Computed densities of states near the Fermi level of selected crystals of space group P4/mmm

Below are the densities of states near the Fermi level of 16 crystals of space group P4/mmm. The values are results of LDA calculations carried out with GPAW. Structural relaxation had been carried out beforehand with PBE. The mean atomic mass is not a result of the calculations. It follows directly from the chemical formula.

| crystal | mean atomic mass (u) | DOS within 0.2 eV of the Fermi level (states/eV per atom) |
|---|---|---|
| TiCo6W | 73.16 | 1.03 |
| K2WCl2F4 | 45.44 | 0.90 |
| Ni2W3 | 133.78 | 0.84 |
| CrMoN2 | 43.99 | 0.79 |
| AlCo2Mo | 60.20 | 0.53 |
| BaGa4Cu3 | 75.86 | 0.45 |
| Mg6HgSn | 58.14 | 0.42 |
| Al3Rh | 45.96 | 0.40 |
| Sr2TiRuO6 | 42.02 | 0.38 |
| Zn2GaNi | 64.79 | 0.35 |
| TaNbC2 | 74.47 | 0.34 |
| TiZnGa2 | 63.17 | 0.31 |
| SrAl2SnO6 | 35.63 | 0.29 |
| MgHgS2 | 72.25 | 0.23 |
| TaPb2BiO6 | 90.03 | 0.18 |
| MgSnS2 | 51.78 | 0.06 |

TiCo6W has the highest density of states near the Fermi level (1.03 states/eV per atom) and MgSnS2 the lowest (0.06 states/eV per atom). A clear trend of the density of states near the Fermi level with the mean atomic mass is not found for these crystals. The mean atomic mass of K2WCl2F4 is 45.44 u and that of Al3Rh is 45.96 u, almost equal. Their densities of states near the Fermi level differ clearly, 0.90 states/eV per atom against 0.40 states/eV per atom. Of the crystals in the table, 3 contain tungsten. Their mean density of states near the Fermi level is 0.92 states/eV per atom, while that of the others is 0.36 states/eV per atom.